Below are surface energy and mean nearest-neighbour distance for 15 films that contain vanadium. Every value is a calculated result. The calculations used PET-OMat-S and were run in UPET.

| crystal | crystal structure | film | surface energy (J/m²) | mean nearest-neighbour distance (Å) |
|---|---|---|---|---|
| VN(11-20) | wurtzite | 4.5 Å | 1.2 | 1.873 |
| VMnC2(11-20) | P-6m2 | 4.0 Å | 3.0 | 1.906 |
| VCr3B3C(010) | Amm2 | 7.3 Å | 3.5 | 1.917 |
| V2B3(001) | Cmcm | 8.9 Å | 3.6 | 1.928 |
| V2C(10-10) | CdI2 type | 7.5 Å | 3.2 | 1.991 |
| VWN2(100) | Imm2 | 7.0 Å | 2.6 | 2.054 |
| VNi3(100) | I4/mmm | 5.2 Å | 2.7 | 2.456 |
| VNi2(001) | Immm | 7.5 Å | 2.5 | 2.486 |
| VGaGe2(11-20) | P3m1 | 8.2 Å | 0.4 | 2.534 |
| VWSi2Ge2(010) | Cmmm | 16.1 Å | 1.6 | 2.581 |
| VSb2(101) | I4/mcm | 10.5 Å | 0.7 | 2.688 |
| VCr2Te4(001) | C2/m | 18.4 Å | 0.8 | 2.692 |
| VPt3(111) | Cu3Au type | 13.6 Å | 1.6 | 2.693 |
| CsVAs2Te7(100) | C2 | 10.6 Å | 0.2 | 2.724 |
| VSn2(010) | Fddd | 7.1 Å | 1.0 | 2.741 |

The data show an inverse tendency. A larger mean nearest-neighbour distance generally comes with a lower surface energy. VNi3(100) and VN(11-20) are an example of an exception. Although the mean nearest-neighbour distance of VNi3(100) is larger, at 2.456 Å against 1.873 Å, its surface energy is higher, at 2.7 J/m² against 1.2 J/m².